# Table of computed density and volume per atom for elemental crystals

The table lists the density and volume per atom of 9 elemental crystals. We calculate all values with BLYP in VASP 6.6.1.

```json
[
  {"crystal": "V", "structure": "P6/mmm", "density (g/cm³)": 6.00, "volume per atom (Å³)": 14.1},
  {"crystal": "Fe", "structure": "diamond", "density (g/cm³)": 6.18, "volume per atom (Å³)": 15.0},
  {"crystal": "Ir", "structure": "bcc", "density (g/cm³)": 19.95, "volume per atom (Å³)": 16.0},
  {"crystal": "Pd", "structure": "P6_3/mmc", "density (g/cm³)": 10.75, "volume per atom (Å³)": 16.4},
  {"crystal": "Zr", "structure": "P6/mmm", "density (g/cm³)": 6.33, "volume per atom (Å³)": 23.9},
  {"crystal": "Sc", "structure": "I4/mmm", "density (g/cm³)": 2.99, "volume per atom (Å³)": 25.0},
  {"crystal": "Sr", "structure": "Pm-3n", "density (g/cm³)": 2.55, "volume per atom (Å³)": 57.1},
  {"crystal": "Ba", "structure": "bcc", "density (g/cm³)": 3.41, "volume per atom (Å³)": 67.0},
  {"crystal": "Cs", "structure": "C2/c", "density (g/cm³)": 1.61, "volume per atom (Å³)": 137.2}
]
```

The table spans volume per atom values between 14.1 Å³, for V, and 137.2 Å³, for Cs. A higher density mostly goes with a smaller volume per atom in this set. The trend does not hold for Pd and V. Although the density of Pd is higher (10.75 g/cm³ against 6.00 g/cm³), its volume per atom is larger (16.4 Å³ against 14.1 Å³). Heavier atoms explain why Pd is denser than V even with more volume per atom. Its mean atomic mass of 106.4 u exceeds the 50.9 u of V, and density depends on mean atomic mass divided by volume per atom.